**Data set of Young's modulus, elastic constant C13 and transverse speed of sound for crystals of space group P4/nmm**

For 16 crystals of space group P4/nmm, the table reports the Young's modulus, elastic constant C13 and transverse speed of sound. These are calculated values: the unnamed code was used with PBEsol throughout.

| crystal | Young's modulus (GPa) | C13 (GPa) | transverse speed of sound (km/s) |
|---|---|---|---|
| HfNbN | 289 | 146.48 | 3.132 |
| Cr4AlGa | 271 | 138.69 | 3.899 |
| ZrVN | 351 | 124.69 | 4.504 |
| ZrHfN2 | 415 | 115.79 | 3.948 |
| HfTaC2 | 529 | 109.86 | 3.992 |
| ZrNbN2 | 381 | 108.66 | 4.334 |
| HfTiC2 | 444 | 108.28 | 4.444 |
| WSiGe | 401 | 99.39 | 3.909 |
| TaSiSb | 253 | 89.10 | 3.183 |
| RuSiGe | 215 | 86.14 | 3.351 |
| ZrSiS | 233 | 80.02 | 4.334 |
| LaAuSb2 | 89 | 57.84 | 1.893 |
| MnInGe | 128 | 50.15 | 2.513 |
| CaMgBiF | 58 | 31.12 | 2.009 |
| NaMgP | 58 | 22.88 | 3.366 |
| BaMgGa | 39 | 17.82 | 1.876 |

The elastic constant C13 ranges from 17.82 GPa for BaMgGa to 146.48 GPa for HfNbN. Crystals with a higher Young's modulus mostly have a higher elastic constant C13 as well, though not in every case. HfTiC2 and HfNbN go against this tendency. The Young's modulus of HfTiC2 (444 GPa) is higher than that of HfNbN (289 GPa), yet its elastic constant C13 (108.28 GPa) is lower than the elastic constant C13 of HfNbN (146.48 GPa). Another case is WSiGe, whose Young's modulus of 401 GPa is higher than the 271 GPa of Cr4AlGa, while its elastic constant C13, 99.39 GPa, is lower than the 138.69 GPa of Cr4AlGa. Averaged over the 3 crystals that contain magnesium, the elastic constant C13 is 23.94 GPa. For the remaining crystals the mean is 101.16 GPa.